# Calculated minimum optical phonon frequency and elastic constant C44 of crystals of three elements

The following table reports calculated minimum optical phonon frequency and elastic constant C44 for 9 crystals of three elements. The calculations were made with LDA, and Quantum ESPRESSO was used throughout.

| crystal | structure | min. optical phonon at Γ (cm⁻¹) | C44 (GPa) |
|---|---|---|---|
| ZrCdO3 | R-3 | 115.78 | 37.34 |
| BaMgGe | half-Heusler | 151.11 | 4.70 |
| RbGaF4 | I-4m2 | -39.54 | 20.78 |
| Ti3CdC | Pm-3m | 164.24 | 96.66 |
| TiNiSi | half-Heusler | 311.05 | 113.60 |
| PtRhSi | half-Heusler | 218.07 | 59.77 |
| VRuSi | half-Heusler | 211.72 | 48.23 |
| LiBS2 | P3m1 | 123.92 | 12.50 |
| ZrNbO4 | P-4m2 | 124.03 | 43.25 |

A tendency is apparent: the minimum optical phonon frequency is mostly higher in those crystals where the elastic constant C44 is higher. An exception is found in ZrCdO3 and BaMgGe. The elastic constant C44 of ZrCdO3 is higher (37.34 GPa against 4.70 GPa), but its minimum optical phonon frequency, at 115.78 cm⁻¹, is lower than that of BaMgGe, at 151.11 cm⁻¹. A mean elastic constant C44 of 73.87 GPa is found for the 3 crystals that contain silicon, and one of 35.87 GPa for all other crystals in the table. The table lists phonon frequencies, with imaginary frequencies entered as negative numbers. Any such entry signifies that the structure is not stable as it stands.